The table lists the ionisation energy, electron affinity and band gap of 10 films with (11-20) faces, calculated with PBEsol in SIESTA. Structural relaxation preceded the calculations and was done with r2SCAN.

```
crystal	crystal structure	film	ionisation energy (eV)	electron affinity (eV)	band gap (eV)
NaS(11-20)	P6_3/mmc	6.7 Å	3.8	2.5	1.25
Al2CO(11-20)	P-6m2	3.5 Å	5.5	3.2	2.35
Cd4Te2SeS(11-20)	R3m	4.4 Å	5.7	3.5	2.23
KAsF6(11-20)	R-3	7.4 Å	9.3	3.8	5.48
LuZnCuAs2(11-20)	P3m1	6.0 Å	4.2	3.9	0.31
Cd5SeS4(11-20)	R3m	8.3 Å	6.0	4.2	1.77
In5P3N2(11-20)	R3m	5.8 Å	4.9	4.4	0.47
In3AsP2(11-20)	P3m1	6.3 Å	5.1	4.4	0.61
GaIn4As5(11-20)	R3m	6.4 Å	5.0	4.5	0.50
NaBiO3(11-20)	R-3	11.2 Å	6.6	5.8	0.82
```

Sorted by band gap, the crystals fall roughly into the same order by ionisation energy. A larger band gap usually comes with a higher ionisation energy. NaS(11-20) and GaIn4As5(11-20) run against this tendency. Although the band gap of NaS(11-20) is larger, 1.25 eV as against 0.50 eV, its ionisation energy (3.8 eV) is lower than that of GaIn4As5(11-20) (5.0 eV).